**Calculated electron affinity and ionisation energy for films with (11-20) faces**

Computed values of the electron affinity and ionisation energy are given for 17 films with (11-20) faces. We used HSE06@PBE within GPAW. The crystal structures were relaxed beforehand with PBE.

| crystal | crystal structure | film | electron affinity (eV) | ionisation energy (eV) |
|---|---|---|---|---|
| Ga2O3(11-20) | R-3 | 10.2 Å | 5.41 | 9.057 |
| B2PN(11-20) | P3m1 | 4.3 Å | 4.87 | 5.905 |
| CdS(11-20) | wurtzite | 12.6 Å | 4.27 | 6.732 |
| Al2AsP(11-20) | P3m1 | 6.0 Å | 4.20 | 5.996 |
| NaBiTe2(11-20) | R-3m | 6.8 Å | 3.94 | 4.867 |
| Al2GaInN4(11-20) | P3m1 | 6.5 Å | 3.91 | 6.308 |
| Cd5SeS4(11-20) | R3m | 4.2 Å | 3.69 | 6.591 |
| GaInAsP(11-20) | P3m1 | 8.3 Å | 3.66 | 5.629 |
| Zn3CdS4(11-20) | – | 8 Å, S at the surface | 3.65 | 6.957 |
| MgZnSe2(11-20) | R3m | 12.4 Å | 3.65 | 6.590 |
| Ga3AlN4(11-20) | P3m1 | 8.0 Å | 3.59 | 6.609 |
| Mg2AsI(11-20) | R3m | 8.9 Å | 3.52 | 5.551 |
| Ga2AsP(11-20) | – | 8 Å, As at the surface | 3.45 | 5.698 |
| ZnS(11-20) | wurtzite | 5.8 Å | 3.24 | 7.075 |
| Mg2SeS(11-20) | P3m1 | 6.2 Å | 2.89 | 6.782 |
| LiO(11-20) | P6_3/mmc | 6.3 Å | 1.30 | 5.728 |
| BaCaF4(11-20) | R-3m | 6.3 Å | 0.81 | 8.039 |

The ionisation energy reaches its maximum of 9.057 eV for Ga2O3(11-20). Its minimum, 4.867 eV, belongs to NaBiTe2(11-20). The table gives no clear link between the ionisation energy and the electron affinity.